### Table of minimum direct gap and surface energy for films that contain lithium

Below are 7 films that contain lithium with their minimum direct gap and surface energy. The values come from r2SCAN+D3(BJ)-ATM calculations run in the unnamed code.

```
crystal           crystal structure    film  minimum direct gap (eV)  surface energy (J/m²)
Na2LiRh3O6(010)                C2/m   9.4 Å                     0.25                   2.20
Li2TaNbO6(11-20)                R-3   7.7 Å                     3.25                   1.46
Li2O(311)              antifluorite  13.8 Å                     3.28                   1.93
Li2MgZrO4(100)                I-4m2  10.5 Å                     3.65                   1.21
Na5LiC6(010)                   Imm2   6.1 Å                     3.94                   0.54
LiTaO3(11-20)                   R3c   5.2 Å                     4.45                   1.35
Li2TiF6(001)               P4_2/mnm   4.5 Å                     5.36                   0.43
```

As a rule here, the minimum direct gap is smaller in crystals whose surface energy is higher. Compare Li2O(311) with Li2TaNbO6(11-20). With 1.93 J/m² against 1.46 J/m², Li2O(311) has the higher surface energy. Its minimum direct gap, however, is larger, at 3.28 eV against 3.25 eV. The minimum direct gap is largest for Li2TiF6(001), at 5.36 eV, and smallest for Na2LiRh3O6(010), at 0.25 eV.